Data set: elastic constant C33 and shear modulus of crystals that contain nickel

This data set contains 9 crystals that contain nickel. For each, UPET with PET-OMat-S provides the calculated elastic constant C33 and shear modulus.

```
crystal      structure  C33 (GPa)  shear modulus (GPa)
KNiO2            I-42d      49.32                16.57
Mg4GaNi5          P4/m     113.26                28.15
NiPtRuSi6         P3m1     200.19                32.36
CoNiRu2Si8         R3m     245.89                38.54
Al2Ni7Si2        P-6m2     286.84                62.98
NiRuSi2         P4/mmm     302.29                65.85
Al6Ni2PtRh3       P4mm     214.10                69.86
Ni3RuSi4            R3     323.98                72.37
Ni2PdPt            R3m     320.75                78.93
```

Ni2PdPt has the highest shear modulus in the table, at 78.93 GPa, and KNiO2 has the lowest, at 16.57 GPa. Crystals with a higher shear modulus mostly have a higher elastic constant C33 as well. Compare Al6Ni2PtRh3 with Al2Ni7Si2: Al6Ni2PtRh3 has a higher shear modulus (69.86 GPa against 62.98 GPa), and still its elastic constant C33 is lower (214.10 GPa against 286.84 GPa).